Overview of maximum atomic spin moment and density of states near the Fermi level in crystals of space group P-4m2

This table collects calculated maximum atomic spin moment and density of states near the Fermi level for 9 crystals of space group P-4m2. The calculations used PBEsol and were carried out in Quantum ESPRESSO. All structures had previously been relaxed with PBE.

| crystal | max. spin moment of an atom (μB) | DOS within 0.2 eV of the Fermi level (states/eV per atom) |
|---|---|---|
| MnFeNi3Pd3 | 3.5 | 0.684 |
| Li2VTe2 | 2.5 | 0.527 |
| Li2VSe2 | 2.4 | 0.463 |
| Li2VS2 | 2.2 | 0.445 |
| Cr2HF | 1.9 | 1.250 |
| La3V3Tl2C2 | 1.6 | 0.825 |
| NbVO4 | 1.4 | 0.324 |
| Sc3V3Tl2C2 | 0.8 | 0.590 |
| TiNbO4 | 0.4 | 0.674 |

The data give no clear connection between maximum atomic spin moment and density of states near the Fermi level. Crystals that contain vanadium, 6 in total, average 0.529 states/eV per atom in density of states near the Fermi level, compared with 0.869 states/eV per atom for the remaining ones. Of the crystals in the table, Cr2HF has the highest density of states near the Fermi level, at 1.250 states/eV per atom, and NbVO4 has the lowest density of states near the Fermi level, at 0.324 states/eV per atom. For Li2VS2 0.445 states/eV per atom, Li2VSe2 0.463 states/eV per atom, Li2VTe2 0.527 states/eV per atom, where only one element changes down a group, each step gives a larger value of density of states near the Fermi level.